# Distance to the site's neighbours, density of states near the Fermi level and change in volume per atom across point defects in crystals that contain silicon

This table lists 13 point defects in crystals that contain silicon. For each one it gives the distance to the site's neighbours, density of states near the Fermi level and change in volume per atom. All values were calculated with r2SCAN in the unnamed plane-wave code.

```
crystal     crystal structure                      defect  mean distance to neighbours (Å)  DOS within 0.4 eV of the Fermi level (states/eV per atom)  change in volume (%)
TiSi                     Cmmm  Ta-doped, cell of 32 atoms                             2.77                                                       0.54                 0.615
Ti2TaVSi4                Pmm2  Zr-doped, cell of 32 atoms                             2.88                                                       0.52                 2.593
Hf5Si3               P6_3/mcm                      10% Zr                             3.19                                                       0.45                 0.504
TiSi2                    Fddd  As-doped, cell of 36 atoms                             2.70                                                       0.33                 0.489
Zr2HfTiSi4                 Pm                      25% Ta                             2.71                                                       0.33                −2.221
Ti2Si3Ge                   P2                      25% Nb                             2.72                                                       0.28                 1.015
Co3NiSi8                 Cmmm                    12.5% Ge                             2.35                                                       0.26                 1.881
NiPt3Si4               P2_1/m                    12.5% Cu                             2.56                                                       0.25                −0.852
PtSi                     Pnma                    12.5% Cu                             2.62                                                       0.25                −1.356
CoPtSi4                  R-3m  Fe-doped, cell of 24 atoms                             2.30                                                       0.23                −0.074
Ta2W2Si7Ge                 Cm                    3.57% As                             2.69                                                       0.22                 0.457
Si3C                     Imm2                     1.85% B                             1.73                                                       0.09                −1.352
Si6GeC5                    Cm                    5.56% Ga                             1.97                                                       0.05                 0.311
```

Now compare the density of states near the Fermi level with the distance to the site's neighbours. A higher density of states near the Fermi level mostly comes with a larger distance to the site's neighbours. But look at Co3NiSi8 with 12.5% Ge and Ta2W2Si7Ge with 3.57% As. Co3NiSi8 with 12.5% Ge has the higher density of states near the Fermi level, 0.26 states/eV per atom against 0.22 states/eV per atom. Yet its distance to the site's neighbours is smaller: 2.35 Å against 2.69 Å. Now group them. Crystals that contain titanium: 5 of them, mean density of states near the Fermi level 0.40 states/eV per atom. All the others: mean density of states near the Fermi level 0.23 states/eV per atom.